Calculations with TM in VASP 6.6.1 provided the band gap and mean nearest-neighbour distance of the 10 crystals of space group R3m listed here.

| crystal | band gap (eV) | mean nearest-neighbour distance (Å) |
|---|---|---|
| ZnTe | 1.642 | 2.621 |
| Hf2InC | 0.000 | 2.466 |
| MgTe | 2.828 | 2.781 |
| KNbO3 | 2.484 | 2.066 |
| ZnBeTe2 | 1.782 | 2.478 |
| Ti7NbC4 | 0.000 | 2.106 |
| Ti7VC4 | 0.000 | 2.063 |
| Ti7TaC4 | 0.000 | 2.104 |
| In2O3 | 0.551 | 2.133 |
| Al2O3 | 4.234 | 1.866 |

A mean band gap of 0.000 eV is found for the 4 crystals that contain carbon, against 2.253 eV for the remaining ones. For these crystals, the band gap and the mean nearest-neighbour distance appear unrelated.